Crystals that contain bismuth: volume per atom, shortest interatomic distance and density

This table gives calculated values of the volume per atom, shortest interatomic distance and density for 9 crystals that contain bismuth. The calculations were carried out with r2SCAN in the unnamed plane-wave code. The mean atomic mass is derived from the composition given by the formula, not from any calculation.

```
crystal             volume per atom (Å³)  shortest distance (Å)  mean atomic mass (u)  density (g/cm³)
BiVO4 (I4_1/a)                     12.70                   1.72                    54              7.1
Ba2TaBiO6 (Fm-3m)                  15.93                   1.99                    76              7.9
RbBiF6 (R-3)                       16.73                   2.01                    51              5.1
BiB (zinc blende)                  20.69                   2.38                   110              8.8
BiF3 (ReO3 type)                   23.18                   2.26                    66              4.8
Sr3BiN (Pm-3m)                     28.51                   2.61                    97              5.7
LuBi (rock salt)                   29.80                   3.10                   192             10.7
Cs2AgBiBr6 (Fm-3m)                 36.49                   2.81                   106              4.8
InBi (zinc blende)                 38.60                   2.93                   162              7.0
```

Crystals with a larger volume per atom tend to have a larger shortest interatomic distance as well, although the relation is not strict. A case that does not fit is that of BiF3 and BiB. The volume per atom is 23.18 Å³ for BiF3 and 20.69 Å³ for BiB, and the shortest interatomic distance is 2.26 Å and 2.38 Å, so the crystal with the larger volume per atom here has the smaller shortest interatomic distance.